### Crystals of three elements: calculated maximum instantaneous d-shell moment and maximum lasting d-shell moment

The table below lists the maximum instantaneous d-shell moment and maximum lasting d-shell moment of 8 crystals of three elements, which I calculated with PBEsol+DMFT in w2dynamics. The geometries came from an earlier relaxation with rev-vdW-DF2. The DMFT results are for the paramagnetic state at 600 K. The mean atomic mass did not need a calculation and simply followed from the chemical formula.

| crystal | max. instantaneous moment of a d shell (μB) | mean atomic mass (u) | max. lasting moment of a d shell (μB) |
|---|---|---|---|
| NbSeS (R-3m) | 1.71 | 67.98 | 0.2 |
| CrNi2Se4 (P-42m) | 1.98 | 69.32 | 0.3 |
| Mn2CrSe4 (P-42m) | 3.92 | 68.25 | 3.8 |
| VSeS (R-3m) | 1.90 | 53.99 | 0.5 |
| CrCu2Se4 (P-42m) | 1.94 | 70.71 | 0.2 |
| Zn2CrSe4 (P-42m) | 2.68 | 71.23 | 2.2 |
| Ga2NiS4 (C2/m) | 1.40 | 46.63 | 1.2 |
| VMo3S8 (P-6m2) | 1.81 | 49.61 | 0.5 |

There was a general tendency for a higher mean atomic mass to go with a larger maximum instantaneous d-shell moment. CrCu2Se4 and Mn2CrSe4 did not fit this. The mean atomic mass of CrCu2Se4 was higher (70.71 u against 68.25 u), but its maximum instantaneous d-shell moment was smaller, 1.94 μB against 3.92 μB. Averaged over the 4 crystals that contain sulfur, the maximum instantaneous d-shell moment was 1.71 μB. For the others the mean was 2.63 μB. A close pair in mean atomic mass was NbSeS and Mn2CrSe4, at 67.98 u and 68.25 u. Their maximum instantaneous d-shell moment was not close at all: 1.71 μB and 3.92 μB.